## Calculated minimum direct gap, mean nearest-neighbour distance and maximum zone-centre phonon frequency without LO shift for crystals that contain tantalum

What follows is a table of minimum direct gap, mean nearest-neighbour distance and maximum zone-centre phonon frequency without LO shift for 8 crystals that contain tantalum, all of it calculated with r2SCAN in the unnamed plane-wave code. Whether each of these crystals can be made is not something these calculations reveal, and some of them are known only on paper.

```
crystal     structure  minimum direct gap (eV)  mean nearest-neighbour distance (Å)  max. phonon at Γ, no LO shift (cm⁻¹)
Li2TaNbO6      P4/mmm                      2.5                                 2.12                                   920
LiTaCu2Te4      P-42m                      1.6                                 2.63                                   353
LiTa2AgS6          R3                      1.2                                 2.36                                   462
K2TaVO6         Fm-3m                      1.0                                 2.07                                   878
TaZn2N3        Cmc2_1                      2.7                                 1.96                                   845
K3TaO8          I-42m                      4.1                                 1.84                                   902
SrLi2Ta2O7     I4/mmm                      3.1                                 2.03                                   789
KTaS3             R3c                      1.0                                 2.46                                   491
```

If I sort the table by mean nearest-neighbour distance, LiTaCu2Te4 comes out on top at 2.63 Å and K3TaO8 at the bottom at 1.84 Å. As a rule of thumb, the mean nearest-neighbour distance and the minimum direct gap pull in opposite directions here: where the mean nearest-neighbour distance is larger, the minimum direct gap tends to be smaller. The rule does not hold for LiTaCu2Te4 compared with K2TaVO6. Its mean nearest-neighbour distance is larger (2.63 Å versus 2.07 Å), but its minimum direct gap is larger (1.6 eV versus 1.0 eV).